# Computed band gap, formation energy and mean nearest-neighbour distance of crystals that contain sulfur

Below you find the band gap, formation energy and mean nearest-neighbour distance for 12 crystals that contain sulfur. The numbers are calculated values. We used PBEsol in GPAW 26.7.0. The mean atomic mass is not a calculated result. It follows from the formula.

```
crystal              band gap (eV)  formation energy (eV/atom)  mean atomic mass (u)  mean nearest-neighbour distance (Å)
NbS2 (rutile)                 0.00                       -0.97                    52                               2.4095
Pt3TeSe3S2 (R3)               0.00                       -0.39                   113                               2.4728
ScMn2S3 (Immm)                0.00                       -0.97                    42                               2.5264
LaGa2BiS6 (P4/mmm)            0.00                       -0.61                    68                               2.5359
Cd2Hg2Te2SeS (Pmm2)           0.00                       -0.32                   124                               2.6439
Cd3SeS2 (I4/mmm)              0.00                       -0.52                    80                               2.6796
In4Cu4Se7S (Imm2)             0.00                       -0.42                    81                               2.4133
LiTa2AgS6 (Cmmm)              0.00                       -0.70                    67                               2.4639
CdHgS2 (F-43m)                0.16                       -0.43                    94                               2.5306
Ba3AsPS8 (P3m1)               1.00                       -1.21                    60                               2.3339
LiAgP2S6 (C2)                 1.16                       -0.39                    37                               2.1458
BeS (P4_2/mnm)                3.12                       -1.05                    21                               2.0820
```

Of all crystals here, Cd3SeS2 has the largest mean nearest-neighbour distance: 2.6796 Å. BeS has the smallest mean nearest-neighbour distance: 2.0820 Å. Compare the mean atomic mass with the mean nearest-neighbour distance. On the whole, a higher mean atomic mass comes with a larger mean nearest-neighbour distance. The tendency does not always hold. For Pt3TeSe3S2 the mean atomic mass is 113 u, for LaGa2BiS6 it is 68 u. The mean nearest-neighbour distance of Pt3TeSe3S2 is 2.4728 Å, which is smaller than the 2.5359 Å of LaGa2BiS6.